### Table of volume per atom, density and band gap for crystals of space group P4/mbm that contain oxygen

The data set covers 11 crystals of space group P4/mbm that contain oxygen. Their volume per atom, density and band gap are computed values, from PBEsol calculations run in VASP. The mean atomic mass is not a calculated result. It follows directly from the chemical formula.

```
crystal    volume per atom (Å³)  mean atomic mass (u)  density (g/cm³)  band gap (eV)
La2ScAlO6                  11.9                    45              6.2            3.4
CrMoO6                     12.0                    30              4.2            0.0
Sr2MgWO6                   12.6                    48              6.3            0.0
MoTeO6                     13.0                    40              5.1            0.3
Sr2NbRuO6                  12.4                    47              6.2            0.0
Sr2HfSnO6                  13.4                    57              7.1            3.0
LiNbO3                     11.2                    30              4.4            1.7
WTeO6                      13.1                    51              6.4            0.7
CrTeO6                     12.2                    34              4.7            0.0
Pb2CBr2O3                  19.4                    79              6.8            2.7
NaNbO3                     11.9                    33              4.6            1.7
```

- There is a broad tendency for a higher mean atomic mass to go with a larger volume per atom.
- The trend does not hold for La2ScAlO6 and CrTeO6. Although La2ScAlO6 has the higher mean atomic mass of the two (45 u versus 34 u), its volume per atom of 11.9 Å³ is smaller than that of CrTeO6 (12.2 Å³).
- Pb2CBr2O3 has the largest volume per atom of all entries, at 19.4 Å³. At the other end is LiNbO3, with 11.2 Å³.

Please bear in mind that some of these crystals exist only on paper, and calculations like these do not show which can be made.